For 12 crystals that contain molybdenum, density, mean nearest-neighbour distance and maximum zone-centre phonon frequency without LO shift were calculated with SevenNet-l3i5 using SevenNet 0.13.0. The results are given below. Mean atomic masses are derived from the formulas, not from the calculations.

| crystal | structure | density (g/cm³) | mean atomic mass (u) | mean nearest-neighbour distance (Å) | max. phonon at Γ, no LO shift (cm⁻¹) |
|---|---|---|---|---|---|
| AuMo | CsCl type | 14.11 | 146.46 | 2.82 | 149.51 |
| PtMo | Pmma | 15.63 | 145.52 | 2.75 | 191.75 |
| Ga6FeMo | C2/m | 7.84 | 71.27 | 2.68 | 175.57 |
| W2MoSi6 | C2/m | 8.53 | 70.24 | 2.61 | 481.01 |
| WMo3Si8 | Immm | 7.07 | 58.03 | 2.61 | 473.57 |
| ZrMoN2 | R-3m | 7.82 | 53.80 | 2.25 | 426.87 |
| Nb5MoC3N3 | P3m1 | 8.03 | 53.21 | 2.20 | 774.41 |
| HfMoN2 | C2/m | 11.25 | 75.61 | 2.20 | 538.95 |
| HfTi2MoO8 | Cmmm | 5.95 | 41.51 | 1.99 | 745.46 |
| W3MoO12 | Pmm2 | 6.01 | 52.47 | 1.87 | 977.01 |
| WMoO6 | P2_1 | 5.38 | 46.97 | 1.83 | 945.72 |
| CrMoO6 | P4mm | 3.29 | 30.49 | 1.73 | 1080.39 |

The data show a tendency for mean atomic mass to increase with density: entries with a higher density mostly have a higher mean atomic mass. Nb5MoC3N3 and WMo3Si8 do not follow this tendency. Nb5MoC3N3 has the higher density (8.03 g/cm³ against 7.07 g/cm³), but its mean atomic mass is lower (53.21 u against 58.03 u). Comparing WMo3Si8 and Nb5MoC3N3: WMo3Si8 has the heavier atoms but also the larger volume per atom (13.6 Å³ against 11.0 Å³). Since density is mean atomic mass divided by volume per atom, the volume difference decides, and WMo3Si8 is less dense. The mean density is 5.16 g/cm³ among the 4 crystals that contain oxygen and 10.04 g/cm³ among the rest. Of all entries, PtMo shows the highest density (15.63 g/cm³) and CrMoO6 the lowest (3.29 g/cm³).